Comparing crystals of space group P6_3/m by Poisson's ratio, elastic constant C11 and volume per atom

Here the calculated Poisson's ratio, elastic constant C11 and volume per atom are shown for 7 crystals of space group P6_3/m. The values come from r2SCAN calculations carried out in the unnamed code.

```
crystal  Poisson's ratio  C11 (GPa)  volume per atom (Å³)
Ge3N4              0.307     319.36                12.328
Si3N4              0.280     438.32                10.397
Nb3Te4             0.242      91.12                26.484
Sn3N4              0.362     165.54                16.645
Sr3GaN3            0.246     120.01                19.169
Nb3Se4             0.249     111.94                22.045
Nb3S4              0.255     140.26                19.519
```

As a general tendency, the Poisson's ratio and the elastic constant C11 rise together: crystals whose Poisson's ratio is higher usually have a higher elastic constant C11. Si3N4 and Sn3N4 are one counterexample. The Poisson's ratio of Sn3N4 (0.362) is higher than that of Si3N4 (0.280), but the elastic constant C11 of Sn3N4 (165.54 GPa) is lower than that of Si3N4 (438.32 GPa). Looking at the Poisson's ratio column, Sn3N4 comes out on top with 0.362 and Nb3Te4 at the bottom with 0.242.